Below: mean nearest-neighbour distance, band gap and effective hole mass for 11 crystals that contain gallium, as calculated with r2SCAN in VASP 6.6.1. Mean atomic mass was not a result of the runs. It was worked out from each formula.

| crystal | structure | mean nearest-neighbour distance (Å) | band gap (eV) | hole mass (mₑ) | mean atomic mass (u) |
|---|---|---|---|---|---|
| ScAl2GaP4 | Pm | 2.39 | 1.815 | 0.772 | 37 |
| Sc6Al3GaIn2N12 | P-1 | 2.16 | 1.763 | 0.711 | 34 |
| KGaSiO4 | P6_3 | 1.84 | 4.627 | 2.561 | 29 |
| AlGaCu2Te4 | Pc | 2.59 | 0.876 | 0.228 | 92 |
| LuAlGa2Se6 | R3 | 2.52 | 0.773 | 0.795 | 82 |
| AlGa3Sb4 | Pmm2 | 2.66 | 0.676 | 0.120 | 90 |
| AlGaO3 | R32 | 1.89 | 4.909 | 1.518 | 29 |
| LuAl2GaO6 | R3 | 1.92 | 4.730 | 3.184 | 39 |
| Ga2AsP | R3m | 2.38 | 1.445 | 0.175 | 61 |
| Sc3GaN4 | Pm | 2.07 | 1.524 | 0.417 | 33 |
| Al4GaP5 | Imm2 | 2.37 | 1.911 | 0.337 | 33 |

In most cases, a crystal with a higher mean atomic mass also showed a larger mean nearest-neighbour distance. Against this tendency, the mean nearest-neighbour distance of LuAl2GaO6 (1.92 Å) was smaller than that of Al4GaP5 (2.37 Å), even though LuAl2GaO6 had the higher mean atomic mass (39 u against 33 u). Of the crystals in the table, AlGa3Sb4 had the largest mean nearest-neighbour distance (2.66 Å) and KGaSiO4 the smallest mean nearest-neighbour distance (1.84 Å).